### Band gap, electron affinity and ionisation energy across films that contain gallium

In this section we look at 12 films that contain gallium, whose band gap, electron affinity and ionisation energy were calculated with r2SCAN in VASP and are given in the table below. Before these calculations were made, the crystal structures had been relaxed with a different method, LDA.

| crystal | crystal structure | film | band gap (eV) | electron affinity (eV) | ionisation energy (eV) |
|---|---|---|---|---|---|
| AlGaO3(11-20) | R3c | 9.7 Å | 3.0 | 4.363 | 7.35 |
| GaAlAs2(010) | Cm | 9.9 Å | 1.7 | 3.843 | 5.54 |
| Y2Ga5In3N10(11-20) | – | 8 Å, Y at the surface | 1.6 | 2.126 | 3.74 |
| GaIn2AsP2(010) | Imm2 | 12.2 Å | 1.4 | 3.771 | 5.17 |
| AlGa2Sb3(11-20) | P3m1 | 4.3 Å | 1.4 | 3.725 | 5.10 |
| GaAs(10-10) | – | 10 Å, As at the surface | 1.4 | 3.770 | 5.12 |
| AlGa4As3P2(11-20) | R3m | 7.8 Å | 1.3 | 4.091 | 5.40 |
| GaInSb2(100) | Pmn2_1 | 8.8 Å | 1.2 | 3.764 | 4.97 |
| GaInN2(11-20) | – | 8 Å, In at the surface | 1.1 | 4.373 | 5.50 |
| GaTlSe2(100) | I4/mcm | 11.7 Å | 0.9 | 4.814 | 5.72 |
| Ga2In2As3P(11-20) | R3m | 6.1 Å | 0.5 | 4.710 | 5.22 |
| Ga3SbAs2(10-10) | – | 10 Å, Sb at the surface | 0.4 | 3.824 | 4.26 |

The table suggests that the ionisation energy generally follows the electron affinity: crystals whose electron affinity is larger mostly have an ionisation energy that is higher too. The tendency does not hold for Ga2In2As3P(11-20) and GaAlAs2(010). With a larger electron affinity (4.710 eV against 3.843 eV), Ga2In2As3P(11-20) still has a lower ionisation energy (5.22 eV against 5.54 eV).